Crystals of four elements: formation energy and band gap

The formation energy and band gap below were calculated for 14 crystals of four elements with r2SCAN, using GPAW 26.7.0.

\begin{tabular}{lrrr}
\hline
crystal & structure & formation energy (eV/atom) & band gap (eV) \\
\hline
InNi3Pd3Sn & Pmm2 & 0.1158 & 0.0 \\
ZrTi2CN2 & I4/mmm & -1.5538 & 0.0 \\
Al2In4Sb3As3 & Cm & -0.3125 & 0.2 \\
Zr4SeC2S & P-6m2 & -1.5174 & 0.0 \\
RbKIBr & P4/mmm & -1.9515 & 4.7 \\
IrPbAsP & P3m1 & -0.0611 & 0.0 \\
TaAlPb2O6 & Pmm2 & -2.4032 & 1.9 \\
Hf3WCN3 & P4mm & -1.2406 & 0.0 \\
Ta4NbMo3C4 & Pm & -0.4967 & 0.0 \\
LaYPt4Si4 & Cmmm & -1.0749 & 0.0 \\
Ga2CuAuSe4 & I-4 & -0.4796 & 0.2 \\
Hf6FeTeS & P-6 & -0.5281 & 0.0 \\
Ti2TaNbO8 & Pmmm & -3.0780 & 0.0 \\
ScAl2B5N8 & Cm & -0.9733 & 2.8 \\
\hline
\end{tabular}

InNi3Pd3Sn has the highest formation energy in the table, 0.1158 eV/atom, and Ti2TaNbO8 the lowest formation energy, -3.0780 eV/atom. No clear trend connects band gap with formation energy in this table. Crystals that contain tantalum (3 in the table) average -1.9926 eV/atom in formation energy, the rest -0.8706 eV/atom.